### Crystals that contain silicon: elastic constant C44, elastic constant C12 and estimated Vickers hardness

The elastic constant C44, elastic constant C12 and estimated Vickers hardness below were calculated for 17 crystals that contain silicon with MACE-MPA-0, using MACE.

| crystal | structure | C44 (GPa) | C12 (GPa) | estimated Vickers hardness (GPa) |
|---|---|---|---|---|
| SiGe5N8 | R-3m | 144 | 94.6 | 24.2 |
| GeSiC2 | P3m1 | 101 | 109.1 | 18.8 |
| Si4SnC5 | I-4m2 | 157 | 29.4 | 18.5 |
| Si3Ge3N8 | R3 | 105 | 136.5 | 17.8 |
| SiGe5N8 | I-4 | 130 | 149.8 | 14.4 |
| Si6GeSnC6 | R3m | 69 | 90.0 | 12.4 |
| SiGe | wurtzite | 42 | 52.4 | 7.0 |
| SiGe | P-3m1 | 40 | 54.1 | 6.8 |
| Si2Ge | I-4m2 | 57 | 29.4 | 6.8 |
| SiGe3 | P-4m2 | 54 | 31.0 | 6.6 |
| Si5Ge9 | R3m | 38 | 47.1 | 6.5 |
| Si8Ge3Sn | P3m1 | 35 | 51.0 | 6.2 |
| Si4GeSn | P3m1 | 31 | 48.7 | 5.3 |
| Si4GeC | P3m1 | 35 | 54.4 | 5.1 |
| SiSn | zinc blende | 32 | 56.6 | 3.9 |
| Si5Sn3 | R3m | 23 | 54.3 | 3.9 |
| SiGeSn2 | P-4m2 | 30 | 38.2 | 3.6 |

The highest estimated Vickers hardness belongs to SiGe5N8 (R-3m) (24.2 GPa), the lowest to SiGeSn2 (3.6 GPa). By and large, the crystals with the higher elastic constant C44 are also those with the higher estimated Vickers hardness. Compare SiGe5N8 (I-4) with GeSiC2. With 130 GPa, SiGe5N8 (I-4) has the higher elastic constant C44 (against 101 GPa), yet its estimated Vickers hardness of 14.4 GPa is lower than the 18.8 GPa of GeSiC2. The 3 entries that contain nitrogen average 18.8 GPa in estimated Vickers hardness, against 8.0 GPa for all other entries.